# Crystals that contain aluminium: elastic constant C44, estimated Vickers hardness and maximum zone-centre phonon frequency without LO shift

For this part of the report, 8 crystals that contain aluminium were calculated with MACE-MPA-0 in MACE 0.3.16, and their elastic constant C44, estimated Vickers hardness and maximum zone-centre phonon frequency without LO shift are given in the table.

| crystal | C44 (GPa) | estimated Vickers hardness (GPa) | max. phonon at Γ, no LO shift (cm⁻¹) |
|---|---|---|---|
| Al3InSbAs3 (R3m) | 22 | 3.74 | 340 |
| GaAlSb2 (P3m1) | 23 | 3.88 | 279 |
| AlIn2SbAs2 (I-4m2) | 32 | 3.42 | 308 |
| Al5As2P3 (R3m) | 35 | 6.08 | 434 |
| Al5P4N (R3m) | 38 | 6.00 | 667 |
| AlInAs2 (P-4m2) | 39 | 3.96 | 321 |
| AlGaB2As4 (P-42m) | 48 | 5.95 | 401 |
| Al3PN2 (P3m1) | 62 | 9.88 | 707 |

I found that a higher estimated Vickers hardness usually went together with a higher elastic constant C44. The trend was broken by Al5As2P3 and AlInAs2: although the estimated Vickers hardness of Al5As2P3 (6.08 GPa) was higher than that of AlInAs2 (3.96 GPa), its elastic constant C44 (35 GPa) was lower than that of AlInAs2 (39 GPa). Al3PN2 came out with the highest elastic constant C44, 62 GPa, and Al3InSbAs3 with the lowest elastic constant C44, 22 GPa.